Data on crystals of space group P-3m1 that contain silicon: lattice parameter a and density of states near the Fermi level

Listed here are 7 crystals of space group P-3m1 that contain silicon with their lattice parameter a and density of states near the Fermi level. All values were calculated with PBEsol in CP2K.

```
crystal   a (Å)  DOS within 0.2 eV of the Fermi level (states/eV per atom)
Co2NiSi6   3.78                                                        0.2
Co2PtSi6   3.81                                                        0.2
Co2PdSi6   3.78                                                        0.2
BaCaSi4    3.98                                                        0.3
BaSrSi4    4.03                                                        0.3
Co2RuSi6   3.79                                                        0.4
FeCo2Si6   3.77                                                        0.5
```

At 4.03 Å, the lattice parameter a of BaSrSi4 is the largest in the table, while FeCo2Si6 has the smallest, 3.77 Å. In this set of crystals, the density of states near the Fermi level does not follow the lattice parameter a in any clear way. For Co2NiSi6 and Co2RuSi6, the lattice parameter a is nearly identical (3.78 Å, 3.79 Å), while the density of states near the Fermi level is 0.2 states/eV per atom and 0.4 states/eV per atom respectively.